This table holds calculated values of the electron affinity, minimum direct gap and ionisation energy for 7 films with (001) faces that contain oxygen, obtained with RPBE in SIESTA. We use crystal structures that were relaxed beforehand with PBEsol.

| crystal | crystal structure | film | electron affinity (eV) | minimum direct gap (eV) | ionisation energy (eV) |
|---|---|---|---|---|---|
| HfO2(001) | rutile | 6.4 Å | 1.71 | 4.44 | 6.07 |
| YNbO4(001) | P2/c | 5.3 Å | 2.72 | 4.13 | 6.85 |
| LiAlO2(001) | P4_12_12 | 7.8 Å | 2.27 | 3.92 | 6.19 |
| ZrHfO4(001) | P2/c | 10.6 Å | 2.14 | 3.32 | 5.46 |
| KBrO4(001) | I4_1/a | 13.0 Å | 3.96 | 3.22 | 7.18 |
| Al4SiO8(001) | C2/m | 22.1 Å | 3.69 | 2.73 | 6.43 |
| GeSnO4(001) | P2_1/c | 9.8 Å | 6.36 | 0.89 | 7.23 |

The minimum direct gap and the electron affinity largely run against each other: a larger minimum direct gap usually comes with a smaller electron affinity. The tendency does not hold for YNbO4(001) and ZrHfO4(001). With 4.13 eV against 3.32 eV, YNbO4(001) has the larger minimum direct gap, yet its electron affinity is larger: 2.72 eV against 2.14 eV. The minimum direct gap is largest for HfO2(001), at 4.44 eV, and smallest for GeSnO4(001), at 0.89 eV.